Given below are minimum direct gaps of 7 crystals of space group P4/mmm, as calculated with PBEsol using ABINIT. The geometries used here come from an earlier relaxation with PBE. Mean atomic masses are taken from the formulas, not from the calculations.

| crystal | mean atomic mass (u) | minimum direct gap (eV) |
|---|---|---|
| Cs5ICl4 | 93.3 | 4.0 |
| Rb5ICl4 | 69.6 | 3.8 |
| ZrTiPb2O6 | 64.9 | 1.7 |
| Ba2HfTiO6 | 59.7 | 2.0 |
| CaZr2SnS6 | 53.4 | 0.6 |
| BaSrF4 | 50.2 | 6.5 |
| K5ICl4 | 46.4 | 3.7 |

In this table, the mean atomic mass does not follow the minimum direct gap in any clear way. A steady rise in minimum direct gap is seen as one element moves down its group: K5ICl4 3.7 eV, Rb5ICl4 3.8 eV, Cs5ICl4 4.0 eV.